### Net spin moments per atom across a set of crystals that contain vanadium

VASP 6.6.1 was used with r2SCAN to calculate net spin moments per atom. The calculations cover 16 crystals that contain vanadium. The table below gives the results. Mean atomic masses are taken from the chemical formulas. They are not outputs of the calculations.

```
crystal,mean atomic mass (u),net moment per atom (μB)
VNiO3 (Cmcm),31.53,0.600
TaVP2 (P4/mmm),73.46,0.546
V4W4Si3Sn (P-43m),95.17,0.372
TaVO4 (I4_1md),49.31,0.333
VO2 (I4_1/amd),27.65,0.333
NbVO4 (I-4m2),34.64,0.328
Zr3VRuMoSi3 (Pm),67.32,0.305
Ti2VWO8 (Cmm2),38.21,0.249
TiVP2 (Imm2),40.19,0.202
Li6VBr2Cl6 (Fm-3m),31.01,0.200
Zr2NbVO8 (I-4),37.86,0.167
Ti2TaVO8 (Cm),37.97,0.167
Ti2TaVO8 (Pmmm),37.97,0.155
VInAgF6 (F-43m),43.07,0.111
Hf2TiVO8 (Imm2),48.65,0.083
Hf6NbVN8 (P2/m),82.93,0.066
```

- The net spin moment per atom is largest for VNiO3 (0.600 μB) and smallest for Hf6NbVN8 (0.066 μB).
- No clear tendency links the net spin moment per atom to the mean atomic mass in these data.
- Consider the 5 crystals that contain titanium. Their net spin moment per atom averages 0.171 μB. The remaining crystals average 0.306 μB.